# Computed values of defect formation energy and maximum atomic spin moment for point defects in crystals that contain sulfur

Listed below are the calculated defect formation energy and maximum atomic spin moment of 9 point defects in crystals that contain sulfur. All values come from r2SCAN calculations carried out in VASP.

| crystal | crystal structure | defect | defect formation energy (eV) | max. spin moment of an atom (μB) |
|---|---|---|---|---|
| CsGaS2 | C2/c | Cs vacancy, cell of 31 atoms | 4.35 | 0.07 |
| LiGaS2 | Pna2_1 | Li-on-S antisite (site 1 of 2), cell of 32 atoms | 2.54 | 0.20 |
| KBiS2 | R-3m | Bi-on-S antisite, cell of 28 atoms | 3.07 | 0.25 |
| Na3AgS2 | Ibam | S-on-Ag antisite, cell of 24 atoms | 1.29 | 0.28 |
| SnPb5Te4S2 | Pm | Pb-on-Te antisite (site 3 of 4), cell of 24 atoms | 2.49 | 0.34 |
| PbSnS2 | Amm2 | S-on-Pb antisite, cell of 24 atoms | 2.80 | 0.62 |
| CoS2 | Pa-3 | Co-on-S antisite, cell of 24 atoms | 1.77 | 2.33 |
| TaCr3Ag2S8 | R-3m | Cr-on-Ag antisite, cell of 28 atoms | -0.65 | 3.84 |
| MnS | I-4m2 | N interstitial, cell of 33 atoms | 1.93 | 4.29 |

The table shows a tendency for the defect formation energy to be lower in crystals whose maximum atomic spin moment is larger. The tendency does not hold for every pair. For the S-on-Pb antisite in PbSnS2, the maximum atomic spin moment is larger than for the S-on-Ag antisite in Na3AgS2 (0.62 μB and 0.28 μB), but the defect formation energy is higher (2.80 eV and 1.29 eV). The defect formation energy ranges from -0.65 eV for the Cr-on-Ag antisite in TaCr3Ag2S8 to 4.35 eV for the Cs vacancy in CsGaS2. The defects are neutral, and their energies refer to atoms exchanged with the pure elements.